For 15 crystals that contain rhodium we calculated the formation energy and mean nearest-neighbour distance with PET-OMAD-S in UPET 0.3.1, and the results are in the table below. The mean atomic mass in the table comes straight from the formula, not from the calculations.

```
crystal             formation energy (eV/atom)  mean nearest-neighbour distance (Å)  mean atomic mass (u)
RhPb2 (I4/mcm)                           -0.08                                2.889                172.44
ZrRh3 (Cu3Au type)                       -0.71                                2.758                 99.99
Ga3Rh (Cu3Au type)                       -0.22                                2.743                 78.02
Pt3Rh (Cmmm)                             -0.01                                2.743                172.04
TiInRh2 (Heusler)                        -0.66                                2.706                 92.13
Pt3Rh5 (I4/mmm)                          -0.03                                2.706                137.47
RhRu (R-3m)                               0.08                                2.663                101.99
AlRh2Mo (P4/mmm)                         -0.61                                2.599                 82.19
Al3Rh2Ir (Cmmm)                          -1.04                                2.570                 79.83
Al3Rh2Ru (P-3m1)                         -0.98                                2.565                 64.64
BeAl2Rh3 (P-3m1)                         -0.95                                2.492                 61.95
Rh3Se8 (R-3)                             -0.44                                2.451                 85.50
RhSi (P2_1/c)                            -0.90                                2.402                 65.50
ScRh6Te2C2 (Pm)                          -0.14                                2.171                 85.60
RhB (NiAs type)                          -0.44                                2.119                 56.86
```

On the whole, the mean atomic mass and the formation energy go up together: a higher mean atomic mass tends to come with a higher formation energy. ZrRh3 and Ga3Rh go the other way. Although the mean atomic mass of ZrRh3 (99.99 u) is higher than that of Ga3Rh (78.02 u), the formation energy of ZrRh3 (-0.71 eV/atom) is lower than that of Ga3Rh (-0.22 eV/atom). The 4 crystals that contain aluminium have a mean formation energy of -0.90 eV/atom, the others one of -0.32 eV/atom. RhRu comes out with the highest formation energy, at 0.08 eV/atom, while Al3Rh2Ir has the lowest formation energy, at -1.04 eV/atom.